# Computed electronic permittivity, band gap and birefringence, crystals that contain chlorine

The table lists the electronic permittivity, band gap and birefringence of 7 crystals that contain chlorine, calculated with r2SCAN in the unnamed plane-wave code. All structures were taken from an earlier relaxation with PBEsol.

| crystal | electronic relative permittivity | band gap (eV) | birefringence, extraordinary less ordinary index |
|---|---|---|---|
| Ca2ClF3 (R3m) | 2.4 | 6.71 | −0.013 |
| Sr2ClF3 (R3m) | 2.3 | 6.64 | −0.007 |
| Ba2ClF3 (R3m) | 2.4 | 6.63 | −0.006 |
| Cs2GePbCl6 (Fm-3m) | 4.5 | 1.55 | 0.000 |
| AgCl (rock salt) | 4.7 | 1.48 | 0.000 |
| NaCl (rock salt) | 2.4 | 5.98 | 0.000 |
| Pb2ClF3 (R3m) | 3.4 | 4.38 | 0.019 |

Most crystals with a higher birefringence have a smaller band gap, with some exceptions. The trend does not always hold. Pb2ClF3 has a higher birefringence than AgCl (0.019 against 0.000), yet its band gap is larger: 4.38 eV compared with 1.48 eV.

The series Ca2ClF3 -0.013, Sr2ClF3 -0.007, Ba2ClF3 -0.006 replaces one element by the one below it in its group, and the birefringence increases every time. At 0.019, the birefringence of Pb2ClF3 is the highest in the table. At -0.013, that of Ca2ClF3 is the lowest.